# Elastic constant C12, density, Debye temperature and estimated Vickers hardness in crystals that contain arsenic

I calculated the elastic constant C12, density, Debye temperature and estimated Vickers hardness of 10 crystals that contain arsenic with MACE-MPA-0 in MACE 0.3.16, and the table below lists the results.

```
crystal,structure,C12 (GPa),density (g/cm³),elastic Debye temperature (K),estimated Vickers hardness (GPa)
Al3As2P,P3m1,63,3.2,401.0,5.62
Al2SbAs,P-4m2,28,3.9,299.0,4.27
Al3InAs2N2,P3m1,74,4.4,332.1,4.43
Al2In3As3P2,R3m,48,4.4,277.5,4.03
GaBAsP,R3m,57,4.5,419.0,7.24
In3AsP2,I-4m2,34,4.8,256.8,3.95
In2AsP,F-43m,51,5.0,242.0,3.64
In4SbAsP2,I-42m,47,5.0,222.8,3.25
In5As2P2N,R3m,49,5.2,244.1,3.64
In4SbAs3,P-43m,41,5.3,197.6,2.81
```

Of all entries, GaBAsP comes out with the highest Debye temperature (419.0 K), while In4SbAs3 has the lowest (197.6 K). As a rule, a higher estimated Vickers hardness goes with a higher Debye temperature in this table. Averaged over the 7 crystals that contain indium, the Debye temperature is 253.3 K. For the rest it is 373.0 K.